Point defects in crystals that contain selenium, calculated distance to the site's neighbours and change in volume per atom

In the table below, 10 point defects in crystals that contain selenium are listed together with their distance to the site's neighbours and change in volume per atom, which were calculated with PET-MAD-S 1.6+D3(BJ) using UPET 0.3.1.

\begin{tabular}{lrrrr}
\hline
crystal & crystal structure & defect & mean distance to neighbours (Å) & change in volume (\%) \\
\hline
Sb2Se3 & Pnma & I-doped, cell of 40 atoms & 3.17 & 1.56 \\
SnSe2 & CdI2 type & Br-doped, cell of 27 atoms & 2.92 & 1.10 \\
ZrSe3 & P2\_1/m & 4.17\% Bi & 3.03 & 0.66 \\
Mo4Te3Se2S3 & Cm & 8.33\% I & 2.79 & 0.23 \\
ZrHf3Se4S4 & P3m1 & Cl-doped, cell of 36 atoms & 2.71 & 0.19 \\
GaIn3Se4 & Pm & 8.33\% Sn & 2.64 & 0.15 \\
Mo4Se5S3 & P3m1 & P-doped, cell of 36 atoms & 2.43 & 0.14 \\
HfSe2 & CdI2 type & 5.56\% P & 2.51 & -0.85 \\
InSe & P-6m2 & 25\% As & 2.63 & -1.00 \\
InAgSe2 & I-42d & 25\% Ge & 2.45 & -1.71 \\
\hline
\end{tabular}

Of the crystals listed, I-doped Sb2Se3 has the largest change in volume per atom, at 1.56 %, and InAgSe2 with 25% Ge the smallest, at -1.71 %. As a rule, the crystals with the larger change in volume per atom are also those with the larger distance to the site's neighbours. This does not hold for P-doped Mo4Se5S3 and InSe with 25% As. The change in volume per atom of P-doped Mo4Se5S3 is larger (0.14 % against -1.00 %), but its distance to the site's neighbours is smaller (2.43 Å against 2.63 Å).